**Substitution energy and maximum gap near the Fermi level: yttrium-doped crystals**

We calculated the substitution energy and maximum gap near the Fermi level of 9 yttrium-doped crystals with PBE, using VASP 6.6.1. The table collects the results.

```
crystal,crystal structure,defect,substitution energy (eV),max. gap near the Fermi level (eV)
KSrVO4,Pnma,"Y-doped, cell of 28 atoms",0.30,3.570
BaSb2O6,P-31m,"Y-doped, cell of 54 atoms",0.78,2.615
BaPt2S3,P4_12_12,"Y-doped, cell of 24 atoms",1.59,1.003
ScSbO4,Cmmm,"Y-doped, cell of 24 atoms",0.13,1.372
HfSnO4,Cmmm,"Y-doped, cell of 24 atoms",2.75,2.227
Sc7InN8,C2/m,"Y-doped, cell of 48 atoms",0.67,0.374
Li6Hf2O7,C2/c,"Y-doped, cell of 30 atoms",3.37,4.257
HfSiC2,R3m,"Y-doped, +2.25% biaxial strain in the (0001) plane, cell of 28 atoms",1.91,0.964
MgZn2O3,P3m1,"Y-doped, +0.75% biaxial strain in the (0001) plane, cell of 24 atoms",-0.50,1.032
```

In this table the substitution energy and the maximum gap near the Fermi level show no clear relation. If we group by whether the crystals contain hafnium, the 3 that do average 2.68 eV in substitution energy, and the others 0.49 eV.

The defects are neutral, and their energies are for atoms exchanged with the pure elements.